## Table of minimum optical phonon frequency and density for crystals of three elements

16 crystals of three elements with their minimum optical phonon frequency and density, calculated with PBEsol in VASP.

```
crystal	structure	min. optical phonon at Γ (cm⁻¹)	density (g/cm³)
TlNiSb2	P-4m2	47	7.386
Mg3CdF8	Pmmm	42	3.849
Sc2Ge2O7	C2/m	-48	4.210
LaPS4	I-4	50	4.020
Al2InP3	P3m1	63	3.290
ZrRu3C	Pm-3m	165	10.169
Ca2SbCl	P3m1	75	2.976
Y2Al3N5	I4/mmm	-267	4.869
AlCuSe2	R-3m	74	4.753
La4Zr3O12	R-3	71	6.606
AlAg2Pd	F-43m	126	9.370
LuRu2Si2	I4/mmm	107	9.046
Mg2Sc6O	Fm-3m	61	3.038
Mg3H3N	Pm-3m	187	2.031
ScAl3N4	Pm-3m	255	4.114
Li2MgPb	Heusler	132	5.351
```

ZrRu3C has the highest density (10.169 g/cm³), and Mg3H3N has the lowest density (2.031 g/cm³). Density shows no clear dependence on minimum optical phonon frequency among these crystals.

In this table, a negative phonon frequency stands for an imaginary one, which shows that the structure is unstable as given.